# Table of longitudinal speed of sound and transverse speed of sound for crystals of three elements

Below are calculated values of the longitudinal speed of sound and transverse speed of sound for 8 crystals of three elements. The method is PET-OMAD-S, and the program is UPET.

| crystal | longitudinal speed of sound (km/s) | transverse speed of sound (km/s) |
|---|---|---|
| Ti2VC3 (I4/mmm) | 9.4 | 5.49 |
| WMo2N3 (Cm) | 7.3 | 4.18 |
| CaTiO3 (R-3) | 7.7 | 4.04 |
| ScVO4 (Cmcm) | 6.5 | 3.68 |
| Al2SbP (P3m1) | 5.4 | 2.94 |
| Ba3Zn2Cd (P-3m1) | 2.8 | 1.62 |
| Pd2TeSe (P-6m2) | 3.9 | 1.24 |
| AgAuI2 (P3m1) | 2.6 | 0.91 |

Most crystals with a higher transverse speed of sound also have a higher longitudinal speed of sound. The rule is not strict. The tendency fails for WMo2N3 and CaTiO3. Of the two, WMo2N3 has the higher transverse speed of sound, with 4.18 km/s against 4.04 km/s. But the longitudinal speed of sound of WMo2N3 is lower: 7.3 km/s against 7.7 km/s.